Crystals that contain tin: computed maximum zone-centre phonon frequency without LO shift and bulk modulus

The calculations covered 13 crystals that contain tin. They were done in UPET with PET-MAD-S 1.6. The table records the maximum zone-centre phonon frequency without LO shift and bulk modulus for each.

| crystal | max. phonon at Γ, no LO shift (cm⁻¹) | bulk modulus (GPa) |
|---|---|---|
| Si4SnC5 (R3m) | 930.2 | 196 |
| Si5SnC6 (Pm) | 890.7 | 197 |
| Si5Ge2SnC4 (P3m1) | 873.5 | 136 |
| Si2Sn3C3 (Pm) | 845.1 | 114 |
| GeSnPb2C2 (P3m1) | 539.7 | 66 |
| Si3Ge2Sn5 (R3m) | 443.0 | 53 |
| SiGe3Sn (R3m) | 388.0 | 61 |
| TlCuSn2P4 (I-4) | 336.5 | 68 |
| KSnP (P6_3mc) | 304.5 | 31 |
| CuAuSn2 (P-3m1) | 204.1 | 82 |
| Ge5SnTe6 (Pm) | 161.3 | 28 |
| LaPd2Sn (P4/mmm) | 148.9 | 82 |
| Cd2Sn2Te3Se (C2/m) | 126.0 | 45 |

Of all the crystals, Si5SnC6 reached the highest bulk modulus: 197 GPa. Ge5SnTe6 had the lowest bulk modulus: 28 GPa. A higher bulk modulus generally went with a higher maximum zone-centre phonon frequency without LO shift. This was a tendency, not a strict rule. Compare LaPd2Sn with Si3Ge2Sn5. The bulk modulus of LaPd2Sn was 82 GPa, that of Si3Ge2Sn5 was 53 GPa. The maximum zone-centre phonon frequency without LO shift came to 148.9 cm⁻¹ and 443.0 cm⁻¹. So the maximum zone-centre phonon frequency without LO shift of LaPd2Sn was lower, against the tendency. The mean bulk modulus was 142 GPa for the 5 crystals that contain carbon. It was 56 GPa for all other crystals.